# Data on effective electron mass, formation energy and effective hole mass for crystals that contain bismuth

Using CP2K 2026.2 at the PBE+D3 level, we calculated the effective electron mass, formation energy and effective hole mass of 13 crystals that contain bismuth. The table summarizes the results.

```json
[
  {"crystal": "BaLiBi", "structure": "P-62m", "electron mass (mₑ)": 0.172, "formation energy (eV/atom)": -0.843, "hole mass (mₑ)": 0.137},
  {"crystal": "Bi3SbTe3Se3", "structure": "Cm", "electron mass (mₑ)": 0.133, "formation energy (eV/atom)": -0.268, "hole mass (mₑ)": 0.145},
  {"crystal": "Bi3SbTe3Se2S", "structure": "Cm", "electron mass (mₑ)": 0.172, "formation energy (eV/atom)": -0.261, "hole mass (mₑ)": 0.150},
  {"crystal": "Bi3SbTe3SeS2", "structure": "Cm", "electron mass (mₑ)": 0.154, "formation energy (eV/atom)": -0.264, "hole mass (mₑ)": 0.236},
  {"crystal": "BiSb3S6", "structure": "Cm", "electron mass (mₑ)": 0.202, "formation energy (eV/atom)": -0.315, "hole mass (mₑ)": 0.307},
  {"crystal": "Bi4TeSe2S3", "structure": "Cm", "electron mass (mₑ)": 0.184, "formation energy (eV/atom)": -0.353, "hole mass (mₑ)": 0.337},
  {"crystal": "Bi4TeS5", "structure": "C2/m", "electron mass (mₑ)": 0.193, "formation energy (eV/atom)": -0.349, "hole mass (mₑ)": 0.416},
  {"crystal": "Bi4S3O3", "structure": "C2", "electron mass (mₑ)": 0.253, "formation energy (eV/atom)": -0.719, "hole mass (mₑ)": 0.470},
  {"crystal": "BiSbSe2Br2", "structure": "P2_1/m", "electron mass (mₑ)": 0.329, "formation energy (eV/atom)": -0.600, "hole mass (mₑ)": 0.740},
  {"crystal": "Zn3Bi2S2Cl8", "structure": "C2/m", "electron mass (mₑ)": 0.740, "formation energy (eV/atom)": -0.968, "hole mass (mₑ)": 1.586},
  {"crystal": "Cd3Bi2S2Cl8", "structure": "C2/m", "electron mass (mₑ)": 0.814, "formation energy (eV/atom)": -0.985, "hole mass (mₑ)": 1.809},
  {"crystal": "ZnBi2S4", "structure": "I-42d", "electron mass (mₑ)": 0.372, "formation energy (eV/atom)": -0.502, "hole mass (mₑ)": 1.905},
  {"crystal": "Ga2InBiO6", "structure": "R-3", "electron mass (mₑ)": 0.749, "formation energy (eV/atom)": -1.557, "hole mass (mₑ)": 2.158}
]
```

Crystals with a higher formation energy tend to have a smaller effective electron mass. BiSb3S6 departs from this trend: its formation energy of -0.315 eV/atom exceeds the -0.843 eV/atom of BaLiBi, yet its effective electron mass of 0.202 mₑ is larger than the 0.172 mₑ of BaLiBi. The comparison of Bi3SbTe3Se2S with Bi3SbTe3Se3 shows the same kind of deviation, as Bi3SbTe3Se2S has a higher formation energy, -0.261 eV/atom compared with -0.268 eV/atom, and nevertheless a larger effective electron mass, 0.172 mₑ compared with 0.133 mₑ.

Some of the crystals considered here are hypothetical, and calculations of this type cannot show whether they can be prepared.